## Comparing crystals that contain copper by Poisson's ratio, Debye temperature, elastic constant C12 and formation energy

Each row of the table is one of 8 crystals that contain copper, with its Poisson's ratio, Debye temperature, elastic constant C12 and formation energy as obtained from PET-OMat-S calculations in UPET.

| crystal | structure | Poisson's ratio | elastic Debye temperature (K) | C12 (GPa) | formation energy (eV/atom) |
|---|---|---|---|---|---|
| CoCu3 | Cu3Au type | 0.3435 | 358.0 | 134 | 0.177 |
| Mg2GaCuSe4 | I-42m | 0.3189 | 258.2 | 43 | -0.837 |
| Ti2Al2Cu | R3m | 0.3890 | 308.4 | 95 | -0.072 |
| In3CuAu2Sn6 | P-3m1 | 0.3762 | 116.0 | 31 | -0.031 |
| MgCuSn | half-Heusler | 0.3098 | 280.9 | 50 | -0.185 |
| Ta7Cu6 | R-3m | 0.3307 | 301.1 | 151 | 0.022 |
| Al2CuAsTe2 | I-4m2 | 0.2867 | 272.4 | 26 | -0.379 |
| CoCuPt2 | R3m | 0.3216 | 318.2 | 147 | -0.011 |

As a general tendency, the formation energy and the elastic constant C12 rise together: crystals whose formation energy is higher usually have a higher elastic constant C12. One exception is In3CuAu2Sn6 compared with MgCuSn: its formation energy is higher, -0.031 eV/atom against -0.185 eV/atom, but its elastic constant C12 of 31 GPa is lower than the 50 GPa of MgCuSn. Looking at the formation energy column, CoCu3 comes out on top with 0.177 eV/atom and Mg2GaCuSe4 at the bottom with -0.837 eV/atom.